The table lists the mean nearest-neighbour distance and density of 9 crystals of two elements. All values were calculated with SevenNet-0 in SevenNet.

```
crystal    structure  mean nearest-neighbour distance (Å)  density (g/cm³)
CdP4          P2_1/c                                 2.29              3.8
K3Bi           Fm-3m                                 3.79              3.2
RuTe2           Pa-3                                 2.67              8.7
TaC      zinc blende                                 2.09             11.3
YSe        rock salt                                 2.89              5.8
PtW3           Pm-3n                                 2.60             19.3
Ti2O3           Pnma                                 2.08              5.2
PdAs2           Pa-3                                 2.48              7.5
HfSe2         P2_1/c                                 2.68              8.0
```

Of all entries, PtW3 shows the highest density, 19.3 g/cm³. At the other end is K3Bi, with 3.2 g/cm³. Plotted against the density, the mean nearest-neighbour distance shows no clear pattern.